For each of 11 films with (11-20) faces, the table gives electron affinity, band gap and ionisation energy. These are revPBE+D3(BJ) results obtained with CP2K 2026.2. All crystal structures come from a prior relaxation with PBEsol.

```
crystal,crystal structure,film,electron affinity (eV),band gap (eV),ionisation energy (eV)
LaLuCO(11-20),R3m,3.6 Å,1.701,0.4,2.12
Li2SnN2(11-20),P-3m1,6.5 Å,3.387,0.8,4.19
NaBiS2(11-20),R-3m,16.1 Å,3.139,1.6,4.69
ZnSiN2(11-20),P3m1,9.1 Å,3.855,1.1,5.01
AlGaSbP(11-20),R3m,8.2 Å,4.032,1.0,5.01
MgO(11-20),wurtzite,5.0 Å,2.288,2.7,5.02
AlCuTe2(11-20),P3m1,8.5 Å,4.126,0.9,5.06
CdTe(11-20),wurtzite,6.9 Å,3.209,2.1,5.36
AlGa2In2P5(11-20),R3m,4.0 Å,3.585,2.0,5.60
InGaZnO4(11-20),R3m,8.3 Å,4.443,1.5,5.96
MgZnCd2S4(11-20),P3m1,4.0 Å,3.366,3.0,6.32
```

Crystals with a larger band gap mostly have a higher ionisation energy as well. One exception: NaBiS2(11-20), with band gap 1.6 eV, has an ionisation energy of 4.69 eV, while AlCuTe2(11-20), with band gap 0.9 eV, has 5.06 eV. So NaBiS2(11-20) has the larger band gap but its ionisation energy is lower. The largest band gap belongs to MgZnCd2S4(11-20), at 3.0 eV. The smallest belongs to LaLuCO(11-20), at 0.4 eV.